Results of a calculation of formation energy and mean nearest-neighbour distance for crystals that contain copper

For this numerical experiment the formation energy and mean nearest-neighbour distance of 10 crystals that contain copper were calculated with LDA, using the unnamed plane-wave code, and the results are collected in the following table. The mean atomic mass in the table is not a result of the calculations but follows directly from the chemical formula.

```
crystal     structure  formation energy (eV/atom)  mean nearest-neighbour distance (Å)  mean atomic mass (u)
Cu2Au3Sn           P1                       −0.03                                2.608                   139
NiCu2Au          P2/m                        0.05                                2.549                    96
LaMg2Cu9     P6_3/mmc                       −0.15                                2.516                    63
Al6CuRuMo        I4mm                       −0.05                                2.490                    47
Cr2CuSe4       spinel                       −0.39                                2.350                    69
V2CuSe4        spinel                       −0.54                                2.342                    69
Cu2SnS3            Cc                       −0.44                                2.269                    57
FeCu3Se2S2       Cmm2                       −0.28                                2.235                    59
SrCuSO             Pm                       −1.51                                2.104                    50
V4FeCuO12         P-1                       −2.25                                1.720                    29
```

Within the table, NiCu2Au has the highest formation energy, at 0.05 eV/atom, while V4FeCuO12 has the lowest, at −2.25 eV/atom. A general tendency emerges from the data, in that a larger mean nearest-neighbour distance is usually found in crystals with a higher formation energy. Not all crystals follow the trend, as FeCu3Se2S2 and V2CuSe4 show. The formation energy is higher for FeCu3Se2S2 (−0.28 eV/atom versus −0.54 eV/atom), but the mean nearest-neighbour distance of FeCu3Se2S2, 2.235 Å, is smaller than that of V2CuSe4, 2.342 Å.